This table gathers calculated values of the volume per atom and Debye temperature for 10 crystals that contain cobalt. All of them come from SevenNet-0 calculations run in SevenNet 0.13.0.

```
crystal        structure  volume per atom (Å³)  elastic Debye temperature (K)
CoNi3Pt8           Pm-3m                15.874                            158
Rb2Co3S4            Fmmm                21.199                            185
In2Co3             P-3m1                15.963                            221
Co3Ir5Mo8           Fmm2                14.331                            246
FeCoPt              Imm2                12.888                            268
Co2Cu4PdPt          P4mm                12.575                            291
MnCoAs4             P2/m                15.699                            303
Al6Co2Pt2RhRu       I4mm                13.285                            308
FeCo3Ni3Pd         P-4m2                11.438                            369
VCo2NiSi2         Pmc2_1                11.654                            411
```

Looking at the Debye temperature column, VCo2NiSi2 stands at the top with 411 K, whereas CoNi3Pt8, at 158 K, has the lowest Debye temperature of the table. In general, a higher Debye temperature goes along with a smaller volume per atom in these crystals, with some exceptions. The comparison between MnCoAs4 and FeCoPt departs from this pattern, since MnCoAs4 has the higher Debye temperature, 303 K against 268 K, while its volume per atom is larger, 15.699 Å³ against 12.888 Å³.